# Films that contain titanium: density of states near the Fermi level, mean nearest-neighbour distance and work function

For 10 films that contain titanium, the density of states near the Fermi level, mean nearest-neighbour distance and work function were calculated with PBEsol using GPAW, and the results are collected in the table below.

| crystal | crystal structure | film | DOS within 0.2 eV of the Fermi level (states/eV per atom) | mean nearest-neighbour distance (Å) | work function (eV) |
|---|---|---|---|---|---|
| TiTaMo2(010) | – | 9 Å, Ta at the surface | 1.0 | 2.6440 | 4.898 |
| Ti3Ta(10-10) | – | 10 Å, Ta at the surface | 1.6 | 2.7540 | 4.873 |
| HfTi2(11-20) | P-6m2 | 7.0 Å | 1.9 | 2.7265 | 4.373 |
| Ti2HgSn(110) | Pmmm | 4.8 Å | 1.3 | 2.7060 | 4.340 |
| TiCu(001) | P4/nmm | 11.7 Å | 1.1 | 2.5588 | 4.261 |
| TiSiGe(100) | Fdd2 | 7.3 Å | 0.8 | 2.5125 | 4.034 |
| Ti2WSi6(001) | C222 | 19.4 Å | 0.5 | 2.5416 | 3.811 |
| TiTaRu2Ge2(001) | – | 12 Å, Ta at the surface | 0.6 | 2.6014 | 3.738 |
| TiNiSi2(001) | Pmmn | 14.5 Å | 0.6 | 2.3600 | 3.622 |
| Ti2N(001) | rutile | 7.5 Å | 0.9 | 1.9933 | 3.203 |

A tendency can be observed for the work function to be larger in crystals whose mean nearest-neighbour distance is larger, though not without exceptions. Compared with TiTaMo2(010), HfTi2(11-20) has the larger mean nearest-neighbour distance (2.7265 Å against 2.6440 Å) and nevertheless the smaller work function (4.373 eV against 4.898 eV), contrary to the tendency. Among the 3 crystals that contain tantalum, the work function averages 4.503 eV, whereas the remaining crystals average 3.949 eV. The largest work function in the table belongs to TiTaMo2(010), at 4.898 eV, while the smallest is that of Ti2N(001), at 3.203 eV.